The following table holds bulk modulus and static permittivity of 10 crystals of three elements, as computed with PBEsol in VASP.

| crystal | structure | bulk modulus (GPa) | static relative permittivity |
|---|---|---|---|
| NbAlO4 | Pbcn | 242.30 | 65.2 |
| Al3InO6 | R3 | 213.97 | 11.7 |
| NbAlO4 | P2/c | 211.04 | 22.6 |
| NbNO5 | P4/nmm | 154.26 | 38.2 |
| KNbO2 | P6_3/mmc | 152.90 | 11.4 |
| MgCdO2 | Pmmn | 150.49 | 20.4 |
| VGaO4 | Cmcm | 102.98 | 10.8 |
| Al6As5P | P3m1 | 74.61 | 11.4 |
| KLuF4 | R-3m | 60.58 | 8.7 |
| Cs3BrCl2 | P-3m1 | 17.46 | 5.9 |

For the static permittivity, NbAlO4 (Pbcn) leads the table with 65.2, and Cs3BrCl2 comes last with 5.9. The table shows the bulk modulus mostly following the static permittivity: higher static permittivity, higher bulk modulus. Not every pair follows the pattern. For NbNO5 and Al3InO6, the static permittivities are 38.2 and 11.7, so NbNO5 has the higher static permittivity, yet the bulk moduli are 154.26 GPa and 213.97 GPa, and the bulk modulus of NbNO5 is the lower one.